Listed here are the band gap and mean nearest-neighbour distance of 10 crystals of space group I-4m2. All values were obtained from r2SCAN calculations run in GPAW.

```
crystal	band gap (eV)	mean nearest-neighbour distance (Å)
GeSb2Te2Se2	0.000	2.879
CdPbSeS	0.278	2.741
GeSb2S4	0.000	2.697
MgGaCu2	0.000	2.674
In3SbP2	0.328	2.617
SiGe2	0.727	2.417
CoNi2Pt3Si3	0.000	2.400
Zn2CdO3	0.531	2.011
KNaPdH4	2.683	1.937
NaAgPtH4	0.447	1.861
```

In terms of mean nearest-neighbour distance, GeSb2Te2Se2 comes out on top with 2.879 Å, and NaAgPtH4 at the bottom with 1.861 Å. Where a crystal has a larger band gap than another, its mean nearest-neighbour distance is in most cases smaller. An exception is found for CdPbSeS and CoNi2Pt3Si3: CdPbSeS has the larger band gap of the two (0.278 eV against 0.000 eV), yet its mean nearest-neighbour distance is larger (2.741 Å against 2.400 Å).